For 14 crystals that contain titanium we compute the mean nearest-neighbour distance and formation energy with PET-OMat-S, using UPET 0.3.1, and collect the results in the table below. The formula of each crystal fixes its mean atomic mass, so this column is not a computed result.

```
crystal,mean nearest-neighbour distance (Å),mean atomic mass (u),formation energy (eV/atom)
TiAl2W (Pmmm),2.7139,71.4,-0.211
TiIrGe2 (Pmn2_1),2.5512,96.3,-0.420
HfTiSiGe (Pm),2.5848,81.8,-0.671
TiAl2GaAs4 (P-4m2),2.4906,58.9,-0.348
TiAs (rock salt),2.5968,61.4,-0.819
Ti2CN (Cm),2.1332,30.4,-1.363
Ti4AlCoN2 (P-6m2),2.2385,38.2,-1.086
Ti3SnC2 (P6_3/mmc),2.2629,47.7,-0.831
Ti2Ni (antifluorite),2.5309,51.5,0.047
Hf3Ti2MoN6 (Pm),2.1582,67.6,-1.544
Ti2CoCu (P4/nmm),2.5520,54.6,-0.162
Ti2Al5Ag (P2),2.7722,42.3,-0.156
TiCrP (P-62m),2.4019,43.6,-0.970
TiTaSi2Ge2 (F222),2.5946,71.7,-0.400
```

Among these crystals, Ti2Al5Ag has the largest mean nearest-neighbour distance, 2.7722 Å, and Ti2CN the smallest, 2.1332 Å. Crystals with a higher formation energy mostly have a larger mean nearest-neighbour distance as well. Compare Ti2Ni with TiAs. The formation energy of Ti2Ni is higher (0.047 eV/atom against -0.819 eV/atom), while its mean nearest-neighbour distance is smaller (2.5309 Å against 2.5968 Å).